PBEsol calculations in VASP 6.6.1 give the mean nearest-neighbour distance, maximum atomic spin moment and formation energy of the 19 crystals of space group Amm2 that contain palladium listed here. The mean atomic mass is not a calculated result but follows from the formula.

<table>
<tr><th>crystal</th><th>mean nearest-neighbour distance (Å)</th><th>max. spin moment of an atom (μB)</th><th>formation energy (eV/atom)</th><th>mean atomic mass (u)</th></tr>
<tr><td>Fe9NiPdPt</td><td>2.500</td><td>2.6</td><td>0.0485</td><td>72</td></tr>
<tr><td>CoPd3Ge2</td><td>2.485</td><td>1.4</td><td>−0.1373</td><td>87</td></tr>
<tr><td>MnFePd3Pt3</td><td>2.707</td><td>3.7</td><td>−0.2061</td><td>127</td></tr>
<tr><td>Co2Pd4Si3</td><td>2.339</td><td>0.3</td><td>−0.6173</td><td>70</td></tr>
<tr><td>MnNi2Pd3Ge3</td><td>2.462</td><td>3.6</td><td>−0.3349</td><td>79</td></tr>
<tr><td>Co4NiPd3</td><td>2.491</td><td>1.8</td><td>0.0703</td><td>77</td></tr>
<tr><td>Co2Ni2Pd3Pt</td><td>2.590</td><td>1.9</td><td>0.0169</td><td>94</td></tr>
<tr><td>Fe3Pd2Re3</td><td>2.526</td><td>1.9</td><td>0.0784</td><td>117</td></tr>
<tr><td>VNi2Pd3Si3</td><td>2.381</td><td>0.8</td><td>−0.5145</td><td>64</td></tr>
<tr><td>Fe5Co2Pd2Pt</td><td>2.468</td><td>2.8</td><td>0.0229</td><td>81</td></tr>
<tr><td>CoNi2Pd3</td><td>2.541</td><td>2.0</td><td>0.0924</td><td>83</td></tr>
<tr><td>MnFeNi3Pd3</td><td>2.549</td><td>3.6</td><td>−0.0802</td><td>76</td></tr>
<tr><td>MnFe2Ni2Pd3</td><td>2.545</td><td>3.5</td><td>−0.0053</td><td>75</td></tr>
<tr><td>Ni2CuAgPd2</td><td>2.427</td><td>0.6</td><td>0.3563</td><td>84</td></tr>
<tr><td>Co3Pd2PtSi3</td><td>2.326</td><td>0.5</td><td>−0.5647</td><td>74</td></tr>
<tr><td>Co3Pd2RuSi3</td><td>2.308</td><td>0.8</td><td>−0.5108</td><td>64</td></tr>
<tr><td>Co5Pd3</td><td>2.501</td><td>1.8</td><td>0.0701</td><td>77</td></tr>
<tr><td>Fe2CoNi2Pd3</td><td>2.552</td><td>3.0</td><td>−0.0225</td><td>76</td></tr>
<tr><td>MnFeNi9Pd</td><td>2.457</td><td>3.2</td><td>−0.0353</td><td>62</td></tr>
</table>

- As a rule, where the maximum atomic spin moment is larger, the mean nearest-neighbour distance is larger too.
- MnNi2Pd3Ge3 and Co2Ni2Pd3Pt run against this: MnNi2Pd3Ge3 has the larger maximum atomic spin moment (3.6 μB against 1.9 μB), yet its mean nearest-neighbour distance is smaller (2.462 Å against 2.590 Å).
- One more counterexample is given by MnFeNi9Pd and Co5Pd3. The maximum atomic spin moment of MnFeNi9Pd, 3.2 μB, is larger than the 1.8 μB of Co5Pd3, yet the mean nearest-neighbour distance of MnFeNi9Pd, 2.457 Å, is smaller than the 2.501 Å of Co5Pd3.
- MnFePd3Pt3 has the largest mean nearest-neighbour distance, 2.707 Å, and Co3Pd2RuSi3 the smallest, 2.308 Å.